## Crystals of space group Cm: density, volume per atom and band gap

For 8 crystals of space group Cm we have calculated the density, volume per atom and band gap with WC, using SIESTA 5.4.2, and the results are collected in the following table. The mean atomic mass in the table is not a result of the calculations. It follows directly from the formula.

| crystal | density (g/cm³) | volume per atom (Å³) | mean atomic mass (u) | band gap (eV) |
|---|---|---|---|---|
| AlGa3Bi3P | 6.378 | 29.1 | 111.76 | 0.000 |
| SiGe2Sn | 4.834 | 25.1 | 73.01 | 0.000 |
| Ga5InAs5P | 5.088 | 23.6 | 72.42 | 0.296 |
| Al4SbP3 | 2.947 | 22.7 | 40.33 | 0.621 |
| Mg3CdO4 | 3.939 | 13.1 | 31.17 | 1.742 |
| Ta2O5 | 8.287 | 12.6 | 63.13 | 3.023 |
| AlGa3O6 | 5.328 | 10.4 | 33.21 | 2.427 |
| ScAl3O6 | 3.575 | 10.3 | 22.19 | 4.120 |

It is useful to split the table. The 4 crystals that contain oxygen average 2.828 eV in band gap, while the others average 0.229 eV. The volume per atom tends to run against the band gap. Crystals whose band gap is larger mostly show a smaller volume per atom, though not in every case. One departure from the rule is found in Ta2O5, whose band gap of 3.023 eV is larger than the 2.427 eV of AlGa3O6, while its volume per atom of 12.6 Å³ is larger than the 10.4 Å³ of AlGa3O6. As a rule, WC gives band gaps smaller than those found in experiment.